Table of density of states near the Fermi level, density, formation energy and mean nearest-neighbour distance for crystals of space group Cmmm that contain ruthenium

Calculated values of density of states near the Fermi level, density, formation energy and mean nearest-neighbour distance for 7 crystals of space group Cmmm that contain ruthenium follow. All runs used PBE in SIESTA.

```
crystal    DOS within 0.2 eV of the Fermi level (states/eV per atom)  density (g/cm³)  formation energy (eV/atom)  mean nearest-neighbour distance (Å)
VRuO4                                                            0.6             5.84                       -1.82                               1.9194
Zr2NbRuN4                                                        0.8             7.87                       -1.11                               2.2352
RuWO4                                                            0.5             8.67                       -1.56                               1.9770
Co2NiRu                                                          1.4             9.80                        0.14                               2.5416
NbRu                                                             1.3            10.04                       -0.07                               2.6764
CoRu                                                             1.6            10.25                        0.38                               2.5477
AgRu3                                                            1.5            11.65                        0.55                               2.7311
```

Crystals with a larger mean nearest-neighbour distance mostly have a higher density. Compare Zr2NbRuN4 and RuWO4: the mean nearest-neighbour distance is 2.2352 Å against 1.9770 Å, the density 7.87 g/cm³ against 8.67 g/cm³, so Zr2NbRuN4 combines a larger mean nearest-neighbour distance with a density that is lower.

Measured volumes are usually slightly smaller than those from PBE, so the densities here are likely slightly low.